The table lists the longitudinal speed of sound, transverse speed of sound and volume per atom of 15 crystals that contain sulfur, calculated with Stillinger-Weber in LAMMPS.

```
crystal              longitudinal speed of sound (km/s)  transverse speed of sound (km/s)  volume per atom (Å³)
ZnHg2Te2S (P3m1)                                  3.214                               1.6                 28.76
Hg7SeS6 (Imm2)                                    3.528                               1.7                 25.54
Cd4Te2SeS (Pmm2)                                  3.803                               2.1                 29.92
Cd4Hg4SeS7 (Pm)                                   4.044                               2.2                 25.34
Zn5Hg3S8 (Pm)                                     4.697                               2.2                 21.72
ZnCd4HgSe5S (P1)                                  4.028                               2.3                 26.41
Cd3Hg2SeS4 (I-4m2)                                4.093                               2.3                 25.53
Cd2HgSeS2 (P3m1)                                  4.085                               2.3                 25.85
Cd3HgSe2S2 (Pmm2)                                 4.086                               2.3                 26.32
Zn3Cd5Te2Se2S4 (Cm)                               4.535                               2.5                 25.72
Zn6TeSe3S2 (C2)                                   4.935                               2.6                 22.83
Zn4TeSe2S (Pm)                                    4.965                               2.6                 23.57
Cd2SeS (Cm)                                       4.450                               2.6                 26.23
Zn5CdSe3S3 (Cm)                                   5.134                               2.7                 22.20
Zn4TeS3 (P3m1)                                    5.840                               2.8                 22.19
```

Where the volume per atom is larger, the longitudinal speed of sound is usually lower. Cd3HgSe2S2 runs against this: its volume per atom is larger than that of Hg7SeS6 (26.32 Å³ against 25.54 Å³), yet its longitudinal speed of sound is higher (4.086 km/s against 3.528 km/s). Cd2SeS and Cd4Hg4SeS7 form a further exception: Cd2SeS has the larger volume per atom (26.23 Å³ against 25.34 Å³), yet its longitudinal speed of sound is higher than that of Cd4Hg4SeS7 (4.450 km/s against 4.044 km/s). A mean volume per atom of 24.18 Å³ holds for the 8 crystals that contain zinc, and one of 26.39 Å³ for the others.